Calculated values of elastic constant C44, degree of spin polarisation near the Fermi level and maximum atomic spin moment across crystals that contain manganese

The table below lists the calculated elastic constant C44, degree of spin polarisation near the Fermi level and maximum atomic spin moment of 15 crystals that contain manganese. All values were obtained with PBE in the unnamed code.

```
crystal    structure  C44 (GPa)  degree of spin polarisation (%)  max. spin moment of an atom (μB)
Mn4P           Pm-3m         16                              6.2                             4.129
Mn3CdTe4       P-3m1         12                             18.0                             4.062
MnAg2Sn      Heusler         38                             34.2                             4.039
VMnB2O6          R-3         40                            100.0                             3.884
MnRh2Sn      Heusler         96                             13.6                             3.808
Mn2Pd          P-3m1         45                              8.2                             3.453
MnFeNi6        Fm-3m        134                             39.1                             3.214
HfMn         WC type         30                             12.3                             3.195
MnNi3     Cu3Au type        134                              3.8                             3.158
MnCo2Si      Heusler        145                             99.9                             2.896
MnFeCo6        Fm-3m        124                             18.8                             2.615
MnFe6Co       P4/mmm        129                             27.1                             2.340
Mn3GaC         Pm-3m         96                             40.0                             1.218
MnSi           P2_13        144                             55.0                             0.989
Ti2MnFe       P4/mmm         66                             45.4                             0.745
```

Of all the entries, MnCo2Si reaches the highest elastic constant C44, 145 GPa, whereas Mn3CdTe4 shows the lowest, 12 GPa. There is a broad tendency for the elastic constant C44 to be lower in crystals whose maximum atomic spin moment is larger. The trend does not hold for MnFeNi6 and Ti2MnFe. Although the maximum atomic spin moment of MnFeNi6, 3.214 μB, is larger than that of Ti2MnFe, 0.745 μB, its elastic constant C44 is higher, at 134 GPa against 66 GPa. Another case that runs against the trend involves MnNi3 and Mn3GaC. Although the maximum atomic spin moment of MnNi3 is larger (3.158 μB versus 1.218 μB), its elastic constant C44 (134 GPa) is higher than that of Mn3GaC (96 GPa). The 3 crystals that contain cobalt have a mean elastic constant C44 of 133 GPa, while the others average 71 GPa. With an almost equal maximum atomic spin moment, 3.884 μB for VMnB2O6 and 3.808 μB for MnRh2Sn, the two crystals still differ clearly in their elastic constant C44: 40 GPa against 96 GPa.